### How crystals of three elements compare in density of states near the Fermi level and mean nearest-neighbour distance

None of the numbers below were measured. The density of states near the Fermi level and mean nearest-neighbour distance of these 14 crystals of three elements were calculated with PBE+D3(BJ) in VASP 6.6.1.

| crystal | structure | DOS within 0.2 eV of the Fermi level (states/eV per atom) | mean nearest-neighbour distance (Å) |
|---|---|---|---|
| B3SbN4 | Pmm2 | 0.2 | 1.482 |
| CoSO | P3m1 | 1.0 | 2.030 |
| GaAlP2 | P-3m1 | 0.3 | 2.306 |
| TaMoS4 | Cm | 0.4 | 2.421 |
| PtWS4 | P-6m2 | 0.5 | 2.421 |
| HfMoS4 | C2/m | 0.6 | 2.452 |
| Re2Se3S | P3m1 | 0.7 | 2.484 |
| GePbAs2 | P3m1 | 0.2 | 2.535 |
| Zn2Ga2Se5 | P-3m1 | 0.3 | 2.573 |
| ReTeSe | P6_3mc | 0.8 | 2.583 |
| WPI | P-6m2 | 0.5 | 2.616 |
| TaSbCl | P3m1 | 0.4 | 2.671 |
| HfTaTe4 | P2/m | 0.5 | 2.813 |
| GaSbBr | P-3m1 | 0.4 | 2.833 |

Knowing the density of states near the Fermi level of a crystal here tells you little about its mean nearest-neighbour distance. No crystal in the table exceeds the mean nearest-neighbour distance of GaSbBr, at 2.833 Å, and none falls below that of B3SbN4, at 1.482 Å.